The following table gives calculated volume per atom and formation energy for 12 crystals that contain germanium. The calculations used PET-MAD-S 1.6 and were carried out in UPET.

| crystal | volume per atom (Å³) | formation energy (eV/atom) |
|---|---|---|
| HfVGe (I4/mmm) | 16.43 | -0.675 |
| HfTi3Si2Ge2 (Pm) | 15.97 | -0.704 |
| Si3Ge2C7 (Cm) | 11.45 | 0.588 |
| GeSnTeS (P4/mmm) | 26.49 | -0.071 |
| Si4GeSn (P3m1) | 22.83 | 0.103 |
| Na2CdGe (F-43m) | 21.22 | -0.153 |
| ZnAu2GeS4 (I-42m) | 20.97 | -0.307 |
| Si4Ge3Sn (P2_1/m) | 22.82 | 0.058 |
| NbPdGe (P4/nmm) | 16.65 | -0.341 |
| CsGeI2Cl (P4/mmm) | 37.56 | -1.203 |
| GePb (wurtzite) | 32.22 | 0.249 |
| Hf5Ge3PbC3 (P3m1) | 20.36 | -0.098 |

Knowing the formation energy of a crystal in this set does not tell you much about its volume per atom. The largest volume per atom in the table belongs to CsGeI2Cl, and the smallest volume per atom belongs to Si3Ge2C7.